The calculations used PBE as implemented in FLEUR. They were carried out for 8 crystals of space group I4/mcm. The table gives the resulting band gaps. The geometries come from a prior relaxation with PBEsol. The mean atomic mass was taken from the formula. The calculations do not affect it.

| crystal | band gap (eV) | mean atomic mass (u) |
|---|---|---|
| Y5Pt2Bi | 0.00 | 130.46 |
| Ta2Be | 0.00 | 123.64 |
| GaTe | 0.00 | 98.66 |
| FeSn2 | 0.00 | 97.75 |
| AlTlSe2 | 0.44 | 97.33 |
| LuYO3 | 1.89 | 62.37 |
| SrZrO3 | 3.76 | 45.37 |
| SrMnO3 | 0.54 | 38.11 |

Where the band gap is larger, the mean atomic mass is mostly lower. Compare LuYO3 with SrMnO3. LuYO3 has the larger band gap of the two, 1.89 eV against 0.54 eV. Its mean atomic mass is still higher, 62.37 u against 38.11 u. This pair is an exception. The mean band gap is 2.06 eV for the 3 crystals that contain oxygen. For the rest it is 0.09 eV. Known property of PBE: its band gaps are usually smaller than measured ones.